**The mean nearest-neighbour distance and density of crystals that contain silicon**

Here we compare 14 crystals that contain silicon by their mean nearest-neighbour distance and density. The values are not measured but calculated, with MACE-MPA-0+D3(BJ) in MACE 0.3.16. Not every crystal considered here is necessarily one that can be made. Calculations of this type do not decide the question, and some of the crystals exist only on paper.

```json
[
  {"crystal": "SiO2", "structure": "Cmce", "mean nearest-neighbour distance (Å)": 1.61, "density (g/cm³)": 1.91},
  {"crystal": "Si3GeO8", "structure": "P321", "mean nearest-neighbour distance (Å)": 1.63, "density (g/cm³)": 2.43},
  {"crystal": "SiGeO4", "structure": "Imm2", "mean nearest-neighbour distance (Å)": 1.65, "density (g/cm³)": 2.40},
  {"crystal": "SiGeO4", "structure": "C222_1", "mean nearest-neighbour distance (Å)": 1.66, "density (g/cm³)": 3.17},
  {"crystal": "HfSi2O6", "structure": "C2", "mean nearest-neighbour distance (Å)": 1.66, "density (g/cm³)": 3.96},
  {"crystal": "CdSiO3", "structure": "C2/m", "mean nearest-neighbour distance (Å)": 1.75, "density (g/cm³)": 5.19},
  {"crystal": "ZnSiN2", "structure": "P3m1", "mean nearest-neighbour distance (Å)": 1.78, "density (g/cm³)": 4.76},
  {"crystal": "Mg2SiGeO6", "structure": "Cm", "mean nearest-neighbour distance (Å)": 1.82, "density (g/cm³)": 4.20},
  {"crystal": "SiGe3O8", "structure": "C2/m", "mean nearest-neighbour distance (Å)": 1.83, "density (g/cm³)": 5.67},
  {"crystal": "MgIn2SiO6", "structure": "P-6m2", "mean nearest-neighbour distance (Å)": 1.92, "density (g/cm³)": 5.42},
  {"crystal": "Zr3SiO8", "structure": "P-43m", "mean nearest-neighbour distance (Å)": 1.92, "density (g/cm³)": 5.47},
  {"crystal": "Hf2SiSnO8", "structure": "Pm", "mean nearest-neighbour distance (Å)": 1.95, "density (g/cm³)": 7.74},
  {"crystal": "Ti2Ni2SiGe", "structure": "P-4m2", "mean nearest-neighbour distance (Å)": 2.40, "density (g/cm³)": 6.10},
  {"crystal": "SiSn7", "structure": "P3m1", "mean nearest-neighbour distance (Å)": 2.72, "density (g/cm³)": 5.53}
]
```

As a rule, though not always, the crystals whose density is higher are also those whose mean nearest-neighbour distance is larger. An exception is CdSiO3: its density is higher than that of Mg2SiGeO6 (5.19 g/cm³ against 4.20 g/cm³), yet its mean nearest-neighbour distance is smaller (1.75 Å against 1.82 Å). Hf2SiSnO8 and SiSn7 also run against the tendency. Although the density of Hf2SiSnO8 is higher (7.74 g/cm³, compared with 5.53 g/cm³ for SiSn7), its mean nearest-neighbour distance is smaller, at 1.95 Å as opposed to 2.72 Å.